Calculations with SevenNet-l3i5 in SevenNet 0.13.0 yield the volume per atom, formation energy and density of 9 crystals of space group Pmm2, which the table collects. Unlike the other columns, the mean atomic mass is taken from the formula, not from the calculations.

\begin{tabular}{lrrrr}
\hline
crystal & volume per atom (Å³) & formation energy (eV/atom) & mean atomic mass (u) & density (g/cm³) \\
\hline
GaCu6Pb & 14.347 & 0.058 & 82 & 9.52 \\
PtRu11 & 14.094 & 0.013 & 109 & 12.83 \\
Ag5PdSn2 & 18.873 & -0.112 & 110 & 9.71 \\
TiAlCoCu & 13.194 & -0.226 & 49 & 6.21 \\
Al3Ga3As2P4 & 21.663 & -0.497 & 47 & 3.60 \\
NbPb2BiO6 & 17.752 & -1.611 & 81 & 7.60 \\
BaTi2PbO6 & 13.269 & -2.697 & 54 & 6.71 \\
CaTi2PbO6 & 13.638 & -2.725 & 44 & 5.35 \\
SrTi2PbO6 & 13.978 & -2.730 & 49 & 5.78 \\
\hline
\end{tabular}

The highest formation energy in the table belongs to GaCu6Pb, the lowest formation energy to SrTi2PbO6. On the whole, a higher density goes with a higher formation energy. NbPb2BiO6 and TiAlCoCu depart from this pattern. The density is higher for NbPb2BiO6 (7.60 g/cm³) than for TiAlCoCu (6.21 g/cm³), yet the formation energy of NbPb2BiO6, at -1.611 eV/atom, is lower than the -0.226 eV/atom found for TiAlCoCu. Taking the 4 crystals that contain oxygen as a group, their mean formation energy is -2.441 eV/atom, against -0.153 eV/atom for all others. For CaTi2PbO6 -2.725 eV/atom, SrTi2PbO6 -2.730 eV/atom, BaTi2PbO6 -2.697 eV/atom, the formation energy does not move steadily up or down as the changing element descends the group. These calculations leave open whether all the crystals can be made, and a number of them exist only on paper.